## Crystals of space group P-3m1: minimum optical phonon frequency, mean nearest-neighbour distance and shear modulus

The table lists the minimum optical phonon frequency, mean nearest-neighbour distance and shear modulus of 10 crystals of space group P-3m1, as calculated with PET-OMat-S in UPET.

```
crystal,min. optical phonon at Γ (cm⁻¹),mean nearest-neighbour distance (Å),shear modulus (GPa)
ScAl2BiO6,76.0,1.954,75
TiCrWN3,59.6,2.092,88
NbMo5N6,94.0,2.179,207
La2O3,97.7,2.443,36
Co3Cu,50.5,2.459,77
Al2Co,163.5,2.459,51
MnCo2RuSn2,127.0,2.617,64
In4NiCu7,25.1,2.641,19
CrCuTe2,58.0,2.784,16
Sm2TeS2,68.8,2.876,22
```

Crystals with a higher shear modulus tend to have a smaller mean nearest-neighbour distance. An exception is found for NbMo5N6 and ScAl2BiO6: the shear modulus of NbMo5N6 is higher (207 GPa against 75 GPa), yet its mean nearest-neighbour distance is larger (2.179 Å against 1.954 Å). For MnCo2RuSn2 and La2O3, too, the tendency does not hold. The shear modulus of MnCo2RuSn2 is higher (64 GPa against 36 GPa), but a mean nearest-neighbour distance of 2.617 Å is calculated for MnCo2RuSn2, which is larger than the 2.443 Å obtained for La2O3. For Sm2TeS2, a mean nearest-neighbour distance of 2.876 Å is calculated, which is the largest in the table. The smallest mean nearest-neighbour distance is that of ScAl2BiO6, 1.954 Å.